**Crystals of space group C2: formation energy and volume per atom**

For 11 crystals of space group C2 we give the formation energy and volume per atom. All values were computed with MACE-MPA-0 using MACE 0.3.16.

| crystal | formation energy (eV/atom) | volume per atom (Å³) |
|---|---|---|
| Li4C2SO5 | -1.7702 | 11.350 |
| TiCdSi2O7 | -2.7039 | 11.818 |
| Y2Sc2GaInN6 | -1.1138 | 12.793 |
| MgCdAs2O7 | -1.6829 | 13.502 |
| Si3Sn | 0.2414 | 21.532 |
| Li2Ga2TeS3 | -0.9078 | 22.799 |
| Al8Ga2SbAs5P4 | -0.4589 | 22.815 |
| Al2GaIn3Sb4As2 | 0.0321 | 24.517 |
| GaInAsP | -0.3018 | 25.077 |
| CuAuSn4Pb4 | -0.0043 | 27.349 |
| Sn2Pb3Te3SeS | -0.4103 | 31.858 |

The formation energy and the volume per atom tend to rise together. The tendency does not hold for Si3Sn and Sn2Pb3Te3SeS. Although Si3Sn has the higher formation energy of the two (0.2414 eV/atom, -0.4103 eV/atom), its volume per atom of 21.532 Å³ is smaller than the 31.858 Å³ of Sn2Pb3Te3SeS. Averaged over the 3 crystals that contain oxygen, the volume per atom is 12.223 Å³, against 23.593 Å³ for the rest.